Crystals of space group Imm2: volume per atom and maximum atomic spin moment

The values of volume per atom and maximum atomic spin moment in the table come from r2SCAN calculations in VASP on 17 crystals of space group Imm2.

| crystal | volume per atom (Å³) | max. spin moment of an atom (μB) |
|---|---|---|
| Fe2Ni4Ir3 | 12.3 | 3.1 |
| TiTa2CrO8 | 11.1 | 3.0 |
| Mg2Co3O5 | 11.5 | 2.7 |
| Nb2VSnO8 | 11.7 | 2.2 |
| SrCaRu2O6 | 11.9 | 1.4 |
| NaLaRu2O6 | 11.7 | 1.4 |
| LiLaRu2O6 | 11.4 | 1.4 |
| BaSrRu2O6 | 12.6 | 1.4 |
| KLaRu2O6 | 12.2 | 1.4 |
| HfTi2WO8 | 11.2 | 1.1 |
| HfTi2VO8 | 10.8 | 1.0 |
| HfTiTaO6 | 10.2 | 0.9 |
| TiVP2 | 14.4 | 0.6 |
| Cd3Cu4O7 | 11.6 | 0.6 |
| HfTi2NbO8 | 11.3 | 0.3 |
| HfGa2Cu2SnO8 | 11.6 | 0.2 |
| HfIn2Cu2SnO8 | 12.8 | 0.2 |

The maximum atomic spin moment does not follow the volume per atom in any clear way here. Mg2Co3O5 and HfGa2Cu2SnO8 have nearly the same volume per atom (11.5 Å³ and 11.6 Å³) but clearly different values of the maximum atomic spin moment (2.7 μB and 0.2 μB). Whether all of these crystals can be made lies beyond what such calculations show, and some are known only on paper.